Table of net spin moments per atom for crystals of space group P4/mmm that contain oxygen

For 6 crystals of space group P4/mmm that contain oxygen, net spin moments per atom were calculated with HSEsol in VASP 6.6.1 and are given in the table. Relaxation of the structures had been done with PBEsol, ahead of the calculations listed here. Unlike the other columns, the mean atomic mass followed directly from the formula.

| crystal | net moment per atom (μB) | mean atomic mass (u) |
|---|---|---|
| La2NiSiO6 | 0.2 | 46.1 |
| Nd2VZnO6 | 0.7 | 50.1 |
| SrFeCO2 | 0.4 | 37.5 |
| SrZrFe2O6 | 0.4 | 38.7 |
| Nd2TiZnO6 | 0.6 | 49.8 |
| Nd2NiSnO6 | 0.8 | 56.2 |

At the top of the range in net spin moment per atom stood Nd2NiSnO6 with 0.8 μB, and at the bottom La2NiSiO6 with 0.2 μB. Where the net spin moment per atom was larger, the mean atomic mass was mostly higher too. SrFeCO2 and La2NiSiO6 did not fit the tendency. SrFeCO2 had the larger net spin moment per atom, 0.4 μB against 0.2 μB, and still the lower mean atomic mass, 37.5 u against 46.1 u.